For 8 crystals that contain gallium, the table gives the volume per atom, minimum optical phonon frequency, maximum zone-centre phonon frequency without LO shift and transverse speed of sound as calculated with r2SCAN in the unnamed code.

```
crystal      structure  volume per atom (Å³)  min. optical phonon at Γ (cm⁻¹)  max. phonon at Γ, no LO shift (cm⁻¹)  transverse speed of sound (km/s)
MgGaInTe4          I-4                  34.1                               55                                249.83                             1.770
YTiGa           P4/nmm                  21.7                              101                                250.81                             2.871
Sc2GaCo         P4/mmm                  17.3                              129                                266.21                             3.188
LiGa             Fd-3m                  14.7                              180                                364.51                             2.995
AlGaIn2AsP3         Cm                  23.5                               53                                423.17                             3.062
GaIn5N6           Pmm2                  14.8                               66                                628.31                             2.998
AlGaInN3            Cm                  12.3                              140                                705.65                             4.068
LaYGa2O6        P4/mmm                  11.3                             -139                                779.19                             4.085
```

In most cases, a crystal with a higher transverse speed of sound also has a higher maximum zone-centre phonon frequency without LO shift. The tendency does not hold for Sc2GaCo and GaIn5N6: Sc2GaCo has the higher transverse speed of sound, 3.188 km/s against 2.998 km/s, but a lower maximum zone-centre phonon frequency without LO shift, 266.21 cm⁻¹ against 628.31 cm⁻¹. Take LiGa (transverse speed of sound 2.995 km/s, maximum zone-centre phonon frequency without LO shift 364.51 cm⁻¹) and GaIn5N6 (transverse speed of sound 2.998 km/s, maximum zone-centre phonon frequency without LO shift 628.31 cm⁻¹): nearly the same transverse speed of sound, but clearly different maximum zone-centre phonon frequency without LO shift. Imaginary phonon frequencies appear in this table with a minus sign. Any such value indicates that the structure, as given, is not stable.